## Table of band gap, surface energy and electron affinity for films with (100) faces that contain oxygen

For 11 films with (100) faces that contain oxygen I calculated the band gap, surface energy and electron affinity with PBE, using VASP 6.6.1. The results are in the table below.

```
crystal          crystal structure    film  band gap (eV)  surface energy (J/m²)  electron affinity (eV)
NbCuO3(100)                   C2/m   5.1 Å            1.9                   0.20                     4.2
LaLuO3(100)                   Pnma  12.0 Å            3.2                   1.00                     2.1
ZnSiO3(100)                   C2/m  17.8 Å            1.3                   1.57                     4.9
Mg2ZnO3(100)                  C2/m   6.4 Å            2.3                   0.75                     2.9
HfO2(100)                 P4_2/nmc  14.4 Å            3.9                   0.92                     2.0
Ta2O5(100)                    Cmmm   3.9 Å            3.0                   0.52                     3.8
Mg3ZnO4(100)                I4/mmm  10.7 Å            2.3                   0.81                     2.5
MgZnO2(100)                   Ama2   8.2 Å            1.9                   1.28                     3.7
HfSiO4(100)                  I-4m2   5.6 Å            3.3                   0.69                     2.7
LaTaSi2O8(100)               I-4m2   3.5 Å            1.7                   0.76                     4.9
MgZn3Cd2O6(100)                 C2  15.2 Å            0.9                   0.79                     4.9
```

The largest band gap in the table belongs to HfO2(100) (3.9 eV), the smallest to MgZn3Cd2O6(100) (0.9 eV). I see a general tendency for a larger band gap to go with a smaller electron affinity.

One case against the trend: for Ta2O5(100) the band gap is 3.0 eV and the electron affinity is 3.8 eV, for Mg2ZnO3(100) the band gap is 2.3 eV and the electron affinity is 2.9 eV. The larger band gap here comes with the larger electron affinity. Mean band gap: 1.7 eV for the 5 crystals that contain zinc, 2.8 eV for all others.